# Computed distance to the site's neighbours, change in volume per atom and substitution energy for point defects in crystals that contain titanium

Using MACE 0.3.16 at the MACE-MPA-0 level, the distance to the site's neighbours, change in volume per atom and substitution energy were worked out for 10 point defects in crystals that contain titanium, as the table shows.

```json
[
  {"crystal": "Ti4Al3Ga", "crystal structure": "Pmmm", "defect": "Zr-doped, cell of 32 atoms", "mean distance to neighbours (Å)": 2.888, "change in volume (%)": 1.244, "substitution energy (eV)": 0.1},
  {"crystal": "Ti2CuAuSi4", "crystal structure": "P-4m2", "defect": "Ta-doped, cell of 32 atoms", "mean distance to neighbours (Å)": 2.811, "change in volume (%)": 0.323, "substitution energy (eV)": 0.4},
  {"crystal": "HfTi3Si3Ge", "crystal structure": "Pm", "defect": "Ta-doped, cell of 32 atoms", "mean distance to neighbours (Å)": 2.709, "change in volume (%)": 0.170, "substitution energy (eV)": 0.5},
  {"crystal": "TiTaSi2Ge2", "crystal structure": "C2", "defect": "Nb-doped, cell of 36 atoms", "mean distance to neighbours (Å)": 2.907, "change in volume (%)": 0.118, "substitution energy (eV)": -0.4},
  {"crystal": "Ti4C3N", "crystal structure": "Pm-3m", "defect": "O-doped, cell of 32 atoms", "mean distance to neighbours (Å)": 2.206, "change in volume (%)": 0.085, "substitution energy (eV)": -2.0},
  {"crystal": "Ti2CN", "crystal structure": "P4/mmm", "defect": "W-doped, cell of 32 atoms", "mean distance to neighbours (Å)": 2.144, "change in volume (%)": -0.107, "substitution energy (eV)": 1.8},
  {"crystal": "TiSi2O6", "crystal structure": "C2", "defect": "Er-doped, cell of 36 atoms", "mean distance to neighbours (Å)": 2.092, "change in volume (%)": -0.137, "substitution energy (eV)": 1.2},
  {"crystal": "Ti3Si3N8", "crystal structure": "P-6", "defect": "Al-doped, cell of 28 atoms", "mean distance to neighbours (Å)": 1.875, "change in volume (%)": -0.195, "substitution energy (eV)": 0.5},
  {"crystal": "TiNb2N3", "crystal structure": "Cmcm", "defect": "V-doped, cell of 24 atoms", "mean distance to neighbours (Å)": 2.172, "change in volume (%)": -0.463, "substitution energy (eV)": 1.9},
  {"crystal": "TiSiO4", "crystal structure": "P2", "defect": "Sb-doped, cell of 36 atoms", "mean distance to neighbours (Å)": 1.972, "change in volume (%)": -1.266, "substitution energy (eV)": 6.2}
]
```

The largest change in volume per atom belonged to Zr-doped Ti4Al3Ga (1.244 %), the smallest to Sb-doped TiSiO4 (-1.266 %). The change in volume per atom and the distance to the site's neighbours tended to go up together in this table. A counterexample came from Ta-doped Ti2CuAuSi4 and Nb-doped TiTaSi2Ge2: with 0.323 % the change in volume per atom of Ta-doped Ti2CuAuSi4 was larger than the 0.118 % of Nb-doped TiTaSi2Ge2, but its distance to the site's neighbours of 2.811 Å was smaller than 2.907 Å. Here the defects were neutral. Atoms added or removed were exchanged with the pure elements, and the energies reflect that.